The table lists the density, volume per atom and density of states near the Fermi level of 11 crystals that contain arsenic, calculated with PBEsol in VASP.

| crystal | density (g/cm³) | volume per atom (Å³) | DOS within 0.2 eV of the Fermi level (states/eV per atom) |
|---|---|---|---|
| In4BAs2P3 (R3m) | 4.99 | 23.7 | 0.05 |
| Li5TiAs2N (P4/mmm) | 3.39 | 13.4 | 0.15 |
| LiCuAsCl (Pmmn) | 4.00 | 18.8 | 0.22 |
| Ga4AsP3 (R-3m) | 5.44 | 17.0 | 0.47 |
| InAuAs2 (P4/mmm) | 9.46 | 20.3 | 0.48 |
| SrZrAs2 (R-3m) | 5.66 | 24.1 | 0.18 |
| Ga2In2AsN3 (R3m) | 6.35 | 15.9 | 0.18 |
| CrW2As2C (Amm2) | 12.01 | 13.4 | 0.48 |
| Au2As (cubic Laves) | 13.78 | 18.8 | 0.25 |
| ZrAs (R3m) | 6.93 | 19.9 | 0.27 |
| GaIn2As2P (Immm) | 6.44 | 20.6 | 0.53 |

Knowing the density of states near the Fermi level of a crystal in this table tells little about its volume per atom.

Whether all of these crystals can be made is not shown by such calculations. Some exist only on paper.